Below are band gaps for 12 crystals that contain thallium. They come from calculations with MS2, carried out in GPAW 26.7.0. These calculations start from structures relaxed earlier with PBE. The mean atomic masses were worked out from the formulas alone.

| crystal | structure | band gap (eV) | mean atomic mass (u) |
|---|---|---|---|
| CsTlAs2F12 | P-1 | 5.049 | 44.69 |
| KTlSnF6 | P3m1 | 4.857 | 52.91 |
| KTlF4 | I4/mcm | 2.708 | 53.25 |
| CsTlSnF6 | P3m1 | 5.131 | 63.33 |
| TlAuSnF6 | P3m1 | 1.889 | 70.45 |
| Li2InTl | F-43m | 0.000 | 83.27 |
| Na2InTl | F-43m | 0.000 | 91.30 |
| Na2Tl2PBr | P4mm | 0.328 | 94.27 |
| K2InTl | F-43m | 0.000 | 99.35 |
| Ga2Tl2SbAsP2 | Pmm2 | 0.000 | 100.85 |
| NaTl | Fd-3m | 0.000 | 113.69 |
| TlAu3O2 | P-3m1 | 0.677 | 137.88 |

- The mean band gap is 3.927 eV for the 5 crystals that contain fluorine and 0.144 eV for the rest.
- In most pairs of crystals, the one with the larger band gap has the lower mean atomic mass.
- The tendency does not hold for TlAu3O2 and Li2InTl. Although TlAu3O2 has the larger band gap, 0.677 eV compared with 0.000 eV, its mean atomic mass of 137.88 u is higher than the 83.27 u of Li2InTl.
- A further exception is CsTlSnF6 compared with KTlSnF6. Although CsTlSnF6 has a larger band gap (5.131 eV versus 4.857 eV), its mean atomic mass of 63.33 u is higher than the 52.91 u found for KTlSnF6.